### Crystals of space group Imm2 that contain carbon: product of resistivity and mean free path and lattice parameter b

Each row of the table is one of 7 crystals of space group Imm2 that contain carbon. The columns give the product of resistivity and mean free path and lattice parameter b. These are results of PBEsol calculations in GPAW.

| crystal | resistivity × mean free path (×10⁻¹⁶ Ω m²) | b (Å) |
|---|---|---|
| HfTaVC3 | 10.7 | 4.4321 |
| HfTaNbC3 | 9.8 | 4.4982 |
| WMoC2 | 19.5 | 5.6311 |
| HfTaMoC3 | 9.5 | 4.4656 |
| TaWC2 | 9.9 | 5.7050 |
| HfTaWC3 | 9.0 | 4.4640 |
| NbWC2 | 9.6 | 5.6950 |

In this table the product of resistivity and mean free path and the lattice parameter b show no clear relation. The product of resistivity and mean free path of HfTaNbC3 is 9.8 ×10⁻¹⁶ Ω m², close to the 9.9 ×10⁻¹⁶ Ω m² of TaWC2. Yet the lattice parameter b of HfTaNbC3 is 4.4982 Å, while that of TaWC2 is 5.7050 Å. The mean product of resistivity and mean free path is 9.8 ×10⁻¹⁶ Ω m² for the 4 crystals that contain hafnium. It is 13.0 ×10⁻¹⁶ Ω m² for the others.